For 9 crystals of the NiAs type, the Fermi velocity and density of states near the Fermi level were calculated with HSE06 using the unnamed code, and the results are given below. These calculations were performed on structures that had already been relaxed at the r2SCAN level. The column for the mean atomic mass is derived from the chemical formula of each crystal.

\begin{tabular}{lrrr}
\hline
crystal & mean atomic mass (u) & mean Fermi velocity (×10⁵ m/s) & DOS within 0.2 eV of the Fermi level (states/eV per atom) \\
\hline
NbS & 62 & 6.93 & 0.54 \\
ScTe & 86 & 4.79 & 0.49 \\
TiTe & 88 & 2.74 & 0.48 \\
TiSe & 63 & 3.20 & 0.44 \\
CoS & 45 & 5.77 & 0.34 \\
GaAs & 72 & 9.06 & 0.33 \\
AuSn & 158 & 12.60 & 0.31 \\
BAs & 43 & 12.73 & 0.27 \\
BP & 21 & 12.15 & 0.22 \\
\hline
\end{tabular}

The Fermi velocity and the density of states near the Fermi level largely run in opposite directions: the higher the density of states near the Fermi level, the lower the Fermi velocity in most cases. Against this tendency, the Fermi velocity of NbS (6.93 ×10⁵ m/s) is higher than that of TiSe (3.20 ×10⁵ m/s), even though the density of states near the Fermi level of NbS (0.54 states/eV per atom) is higher than that of TiSe (0.44 states/eV per atom). Of all entries, NbS has the highest density of states near the Fermi level, at 0.54 states/eV per atom, and BP the lowest, at 0.22 states/eV per atom.